**Point defects in crystals that contain aluminium: maximum gap near the Fermi level and distance to the site's neighbours**

The maximum gap near the Fermi level and distance to the site's neighbours of 9 point defects in crystals that contain aluminium were calculated with PBEsol in GPAW and are tabulated below.

| crystal | crystal structure | defect | max. gap near the Fermi level (eV) | mean distance to neighbours (Å) |
|---|---|---|---|---|
| ScTa2AlO8 | Imm2 | W-doped, cell of 36 atoms | 1.98 | 1.98 |
| AlS | – | Ge-doped, sheet, cell of 36 atoms | 1.96 | 2.38 |
| AlP | zinc blende | S-doped, cell of 32 atoms | 1.35 | 2.44 |
| Al4Te2SeS | – | As-doped, sheet, cell of 32 atoms | 1.16 | 2.47 |
| AlBP2 | R3m | Hg-doped, cell of 28 atoms | 0.71 | 2.50 |
| Ga3AlAs4 | Amm2 | 25% Ge | 0.42 | 2.51 |
| Al5GaAs6 | Pmm2 | Sb-doped, cell of 24 atoms | 1.07 | 2.60 |
| KAlTe2 | I4/mcm | Si-doped, −2% biaxial strain in the (001) plane, cell of 32 atoms | 1.04 | 2.66 |
| AlSb | wurtzite | Te-doped, −0.75% biaxial strain in the (0001) plane, cell of 36 atoms | 0.99 | 2.73 |

Ga3AlAs4 with 25% Ge has the smallest maximum gap near the Fermi level (0.42 eV), and W-doped ScTa2AlO8 the largest (1.98 eV). In most cases the maximum gap near the Fermi level is smaller where the distance to the site's neighbours is larger. Sb-doped Al5GaAs6 departs from this: its distance to the site's neighbours is larger than that of Hg-doped AlBP2 (2.60 Å against 2.50 Å), yet its maximum gap near the Fermi level is larger (1.07 eV against 0.71 eV).